### Calculated maximum zone-centre phonon frequency without LO shift, Poisson's ratio and Debye temperature for crystals of two elements

Below are maximum zone-centre phonon frequency without LO shift, Poisson's ratio and Debye temperature of 9 crystals of two elements. All values were calculated in LAMMPS with EAM.

| crystal | max. phonon at Γ, no LO shift (cm⁻¹) | Poisson's ratio | elastic Debye temperature (K) |
|---|---|---|---|
| W4Mo3 (Fmm2) | 269.2 | 0.290 | 404 |
| Ni3Pd (Pmmm) | 282.9 | 0.332 | 352 |
| Fe4Ni (R-3m) | 283.3 | 0.317 | 427 |
| Al7Ag (R-3m) | 299.6 | 0.354 | 355 |
| FeNi5 (Pmmm) | 411.2 | 0.291 | 517 |
| TiW6 (C2/m) | 298.3 | 0.280 | 369 |
| NiAg (P3m1) | 257.8 | 0.354 | 272 |
| ZrTa (R-3m) | 164.9 | 0.395 | 185 |
| AgMo (CsCl type) | 194.1 | 0.339 | 363 |

Of all entries, FeNi5 has the highest Debye temperature and ZrTa the lowest Debye temperature, at 517 K and 185 K. As the Debye temperature rises, the Poisson's ratio mostly falls. Compared with TiW6, Fe4Ni has the higher Debye temperature (427 K against 369 K), yet its Poisson's ratio of 0.317 is higher than the 0.280 of TiW6. TiW6 and AgMo have nearly the same Debye temperature (369 K and 363 K) but a clearly different Poisson's ratio (0.280 and 0.339).